In a series of SevenNet 0.13.0 calculations with SevenNet-l3i5, the shear modulus, mean nearest-neighbour distance, bulk modulus and maximum zone-centre phonon frequency without LO shift were determined for 9 crystals of three elements, and the table summarizes the outcome.

```
crystal,structure,shear modulus (GPa),mean nearest-neighbour distance (Å),bulk modulus (GPa),"max. phonon at Γ, no LO shift (cm⁻¹)"
TiTaN2,P3m1,36,1.9744,218,518.76
HfNbO4,I-4m2,29,2.0650,175,527.78
Mg4VO5,I4/m,85,2.1168,137,494.19
Ca4ZrO6,R-3c,39,2.2033,86,652.64
Ti3GaN2,P6_3/mmc,98,2.2042,216,593.02
NbMnFe4,P-6m2,74,2.4706,127,388.38
ZrW3Si5,Cm,58,2.5856,183,454.91
MgAu4Ge,P-6m2,5,2.7326,99,237.24
Sr4Sb2O,I4/mmm,18,2.8636,38,288.47
```

The maximum zone-centre phonon frequency without LO shift of Ca4ZrO6, 652.64 cm⁻¹, is the highest in the set, whereas that of MgAu4Ge, 237.24 cm⁻¹, is the lowest. On the whole, the mean nearest-neighbour distance is smaller where the maximum zone-centre phonon frequency without LO shift is higher, even if not every pair of crystals follows this pattern. One pair that departs from this trend is Ca4ZrO6 and TiTaN2. Although the maximum zone-centre phonon frequency without LO shift of Ca4ZrO6 is higher (652.64 cm⁻¹ compared with 518.76 cm⁻¹), its mean nearest-neighbour distance of 2.2033 Å is larger than the 1.9744 Å found for TiTaN2.